# Table of lattice parameter a, minimum optical phonon frequency and maximum zone-centre phonon frequency without LO shift for crystals of space group F-43m

Here are 9 crystals of space group F-43m. For each I give the lattice parameter a, minimum optical phonon frequency and maximum zone-centre phonon frequency without LO shift as I calculated them at the EAM level with LAMMPS.

\begin{tabular}{lrrr}
\hline
crystal & a (Å) & min. optical phonon at Γ (cm⁻¹) & max. phonon at Γ, no LO shift (cm⁻¹) \\
\hline
FeCoNi2 & 5.656 & 214.4 & 275.84 \\
CoNi2Pd & 5.808 & 187.0 & 245.37 \\
AlCu2Mo & 6.107 & 173.1 & 251.91 \\
NiCu2Pt & 5.743 & 161.5 & 240.23 \\
AlNiCuAg & 6.120 & 140.6 & 243.29 \\
TiCu2Au & 6.217 & 126.6 & 231.67 \\
AlCuAgPt & 6.181 & 113.3 & 219.78 \\
TaAlCuPt & 6.289 & 111.1 & 220.07 \\
TiTaNi4 & 6.726 & 83.1 & 415.46 \\
\hline
\end{tabular}

Where the lattice parameter a is larger, the minimum optical phonon frequency is mostly lower. I'd point out CoNi2Pd and NiCu2Pt as a counterexample. CoNi2Pd has a lattice parameter a of 5.808 Å and NiCu2Pt one of 5.743 Å, while their minimum optical phonon frequencies are 187.0 cm⁻¹ and 161.5 cm⁻¹, so the minimum optical phonon frequency of CoNi2Pd is higher. The lattice parameter a ranges from 5.656 Å for FeCoNi2 up to 6.726 Å for TiTaNi4.